# Crystals of space group Pmm2 that contain palladium: Poisson's ratio and longitudinal speed of sound

MACE was used to calculate the Poisson's ratio and longitudinal speed of sound of 14 crystals of space group Pmm2 that contain palladium with MACE-MPA-0, and the results were entered in the table.

```
crystal,Poisson's ratio,longitudinal speed of sound (km/s)
Ti2CuPd,0.391,4.9
NiPdSiGe,0.348,4.7
PdPt5Si5Ge,0.337,4.7
CoNi6Pd,0.321,5.8
FeNiCuPd,0.317,5.3
Mn2FePd4Pt,0.316,4.7
FeNiPdPt,0.315,5.0
Mn2Ni6Pd3Pt,0.307,5.2
MnCoNiPd,0.302,5.4
Fe3CoNi4Pd4,0.301,5.5
Fe2Co3Ni2Pd,0.297,5.8
Fe3CoNi5Pd3,0.295,5.7
MnFe2Ni7Pd2,0.292,5.8
MnFe2Ni6Pd3,0.291,5.6
```

The crystals with the higher Poisson's ratio generally had the lower longitudinal speed of sound. Not every crystal followed this tendency. CoNi6Pd, with a Poisson's ratio of 0.321, had a higher Poisson's ratio than MnCoNiPd (0.302), yet its longitudinal speed of sound of 5.8 km/s was higher than the 5.4 km/s of MnCoNiPd. Of the crystals listed, Ti2CuPd had the highest Poisson's ratio, 0.391, and MnFe2Ni6Pd3 had the lowest Poisson's ratio, 0.291. For the 11 crystals that contain nickel, the mean Poisson's ratio came to 0.308. The remaining crystals averaged 0.348. Calculations of this kind did not show whether all of these crystals can be made, and some of them exist only on paper.